Table of crystals of four elements with their density of states near the Fermi level and volume per atom

For 18 crystals of four elements, the table gives the density of states near the Fermi level and volume per atom that r2SCAN calculations in GPAW 26.7.0 yield. We take the mean atomic mass from the chemical formula. No calculation is needed for it.

\begin{tabular}{lrrrr}
\hline
crystal & structure & DOS within 0.2 eV of the Fermi level (states/eV per atom) & volume per atom (Å³) & mean atomic mass (u) \\
\hline
ZrTi2MoC4 & C2/m & 0.3 & 10.849 & 41.37 \\
Ti4AlInN2 & P-6m2 & 0.5 & 13.719 & 45.16 \\
ScNbCS & R3m & 0.3 & 14.338 & 45.48 \\
VMoSi3Ge & Amm2 & 0.3 & 13.509 & 50.63 \\
ZrNbCN & P4/mmm & 0.4 & 11.737 & 52.54 \\
Al4CoNiRu2 & Cmmm & 0.4 & 12.539 & 53.46 \\
KWN2F & P4/mmm & 0.3 & 13.033 & 53.99 \\
TiNbMo2Si4 & Pmm2 & 0.5 & 14.927 & 55.63 \\
Al3NiPtMo & Amm2 & 0.5 & 13.875 & 71.78 \\
NbWSi3Ge & Amm2 & 0.2 & 14.420 & 72.27 \\
Nb2Al3CuRu4 & Amm2 & 0.5 & 14.362 & 73.46 \\
In3AsPN & P3m1 & 0.1 & 22.879 & 77.39 \\
Al3Co2CuW2 & Pmmm & 0.7 & 13.191 & 78.75 \\
ZrHf2NbSi4 & Pmm2 & 0.4 & 17.375 & 81.68 \\
ZrPtRuSi2 & I-4m2 & 0.4 & 15.625 & 88.71 \\
HfNiIrSi2 & Cccm & 0.4 & 14.410 & 97.11 \\
Cd2Sn2TeSe3 & P4/mmm & 0.2 & 26.183 & 103.34 \\
TiTaW5Mo & R3m & 0.5 & 16.112 & 155.50 \\
\hline
\end{tabular}

The volume per atom ranges from 10.849 Å³ for ZrTi2MoC4 to 26.183 Å³ for Cd2Sn2TeSe3. In most cases, a crystal with a larger volume per atom also shows a higher mean atomic mass. TiNbMo2Si4 runs against this tendency: its volume per atom is larger than that of Al3Co2CuW2 (14.927 Å³ against 13.191 Å³), yet its mean atomic mass is lower (55.63 u against 78.75 u). Another exception comes from Ti4AlInN2 and Al4CoNiRu2. The volume per atom of Ti4AlInN2 is larger (13.719 Å³ versus 12.539 Å³), yet Ti4AlInN2 has a lower mean atomic mass than Al4CoNiRu2, with 45.16 u compared with 53.46 u.